For 8 crystals of four elements, the table reports density and mean nearest-neighbour distance as obtained from calculations with LDA. These calculations were carried out in SIESTA 5.4.2. The column of mean atomic masses is derived from the formulas, not from the calculations.

```
crystal     structure  density (g/cm³)  mean nearest-neighbour distance (Å)  mean atomic mass (u)
Al3B3SbN5          Cm             2.96                               1.6423                 25.43
YScAl2N4           P1             4.82                               2.0699                 30.48
GaB2As2P         P3m1             4.85                               2.1125                 45.36
Al4In2Sb5N       P3m1             4.91                               2.5010                 80.03
Sc4AlInN6          Cm             5.22                               2.1340                 33.81
Ti4Al2BiSb       Pmm2             6.85                               2.8065                 72.02
Ba2CaWO6         I4/m             6.98                               2.1153                 59.46
Hf2TiRuN4        Pmmm            11.27                               2.1567                 70.24
```

Across the table, the density is highest for Hf2TiRuN4 and lowest for Al3B3SbN5. The two values are 11.27 g/cm³ and 2.96 g/cm³. In most cases, a higher density goes with a larger mean nearest-neighbour distance. The trend does not hold for Ba2CaWO6 relative to Al4In2Sb5N. The density is higher for Ba2CaWO6 (6.98 g/cm³) than for Al4In2Sb5N (4.91 g/cm³). The mean nearest-neighbour distance of Ba2CaWO6 (2.1153 Å) is nonetheless smaller than that of Al4In2Sb5N (2.5010 Å). Crystals that contain aluminium number 5 in this table. Their mean density is 4.95 g/cm³, compared with 7.70 g/cm³ for the others. A similar density does not imply a similar mean nearest-neighbour distance. Ti4Al2BiSb and Ba2CaWO6 have densities of 6.85 g/cm³ and 6.98 g/cm³ but mean nearest-neighbour distances of 2.8065 Å and 2.1153 Å.